# Summary: gap between filled and empty levels and maximum atomic spin moment of point defects in crystals that contain nitrogen

The table lists the gap between filled and empty levels and maximum atomic spin moment of 12 point defects in crystals that contain nitrogen, which I calculated with PBEsol+D3 in SIESTA 5.4.2. The geometries used here had been relaxed with r2SCAN in advance.

```
crystal       crystal structure                                      defect  gap between filled and empty levels (eV)  max. spin moment of an atom (μB)
Si3Ge3N8                     Pm  Ge vacancy (site 2 of 3), cell of 27 atoms                                     0.016                             0.906
SiGe5N8                      Pm  Ge vacancy (site 3 of 5), cell of 27 atoms                                     0.000                             0.813
Sn3N4                      P31c                   C-doped, cell of 28 atoms                                     0.368                             0.667
AlGa2N3                    Imm2                Al vacancy, cell of 29 atoms                                     0.481                             0.629
GaAlN2                     P3m1  Al vacancy (site 1 of 2), cell of 31 atoms                                     0.000                             0.605
Li4HN                    I4_1/a                   C-doped, cell of 60 atoms                                     0.251                             0.570
Al2Ga3InN6                   Cm  Ga vacancy (site 3 of 3), cell of 35 atoms                                     0.000                             0.561
SrMg2N2                    P4mm            N interstitial, cell of 31 atoms                                     0.325                             0.395
Mg4Si2GeSnN8                 P1                   B-doped, cell of 32 atoms                                     0.145                             0.334
Mg2InPN4                 Pmn2_1                  Hg-doped, cell of 64 atoms                                     0.000                             0.311
Mg2InSbN4                Pmn2_1                  Au-doped, cell of 32 atoms                                     0.068                             0.277
Sr2SiCN4                   C2/m                  Sb-doped, cell of 32 atoms                                     0.235                             0.237
```

For the 3 crystals that contain indium, the gap between filled and empty levels averages 0.023 eV, while the others average 0.202 eV. In this table I see no clear relation between the gap between filled and empty levels and the maximum atomic spin moment.